## Table of bulk modulus and lattice parameter c for crystals of space group P422

For 9 crystals of space group P422, the table gives the bulk modulus and lattice parameter c. The values come from calculations with PET-MAD-S 1.6, carried out in UPET 0.3.1.

| crystal | bulk modulus (GPa) | c (Å) |
|---|---|---|
| CaAl4PbS8 | 42.4 | 5.93 |
| Al8Cu2PtIr | 124.0 | 4.99 |
| ZrHfSi2S8 | 106.2 | 5.51 |
| CaAl4PbSe8 | 37.2 | 6.19 |
| TaNbSe8 | 43.8 | 6.46 |
| ZrHfGe2S8 | 102.9 | 5.64 |
| TaNbTe8 | 28.8 | 6.90 |
| CaAl4PbTe8 | 28.4 | 6.74 |
| TaNbS8 | 65.6 | 6.16 |

Among these crystals, TaNbTe8 reaches the largest lattice parameter c. The crystal with the smallest lattice parameter c is Al8Cu2PtIr. As a rule, a higher bulk modulus goes with a smaller lattice parameter c, though the rule need not hold for every pair. TaNbSe8 and CaAl4PbS8 form an exception. The bulk modulus of TaNbSe8 (43.8 GPa) is higher than that of CaAl4PbS8 (42.4 GPa). Even so, the lattice parameter c of TaNbSe8 (6.46 Å) is larger than that of CaAl4PbS8 (5.93 Å). Down the group, the lattice parameter c increases without interruption: TaNbS8 6.16 Å, TaNbSe8 6.46 Å, TaNbTe8 6.90 Å. A mean lattice parameter c of 6.51 Å holds for the 3 crystals that contain niobium. The rest have a mean of 5.83 Å.